We calculated band gap, bulk modulus and Young's modulus for 7 crystals of space group Immm with PBE. GPAW was used for all runs. The results are listed below.

```
crystal     band gap (eV)  bulk modulus (GPa)  Young's modulus (GPa)
BaCa2F6             6.743                  67                  70.76
NaLi5CdCl8          4.164                  26                  36.12
ZrSi2SnO8           2.312                 226                 302.48
Hf2GeSnO8           1.851                 200                 254.53
YIn2N3              0.332                 157                 223.31
Mg6SiGe2            0.158                  52                 102.58
Na2Au3              0.000                  43                  37.42
```

A higher Young's modulus tends to go with a higher bulk modulus. This is a tendency, not a strict rule. Mg6SiGe2 and BaCa2F6 go against this tendency. Mg6SiGe2 has the higher Young's modulus of the two (102.58 GPa against 70.76 GPa). Yet its bulk modulus is lower: 52 GPa against 67 GPa. For ZrSi2SnO8 the Young's modulus is 302.48 GPa, the highest value here. For NaLi5CdCl8 it is 36.12 GPa, the lowest value.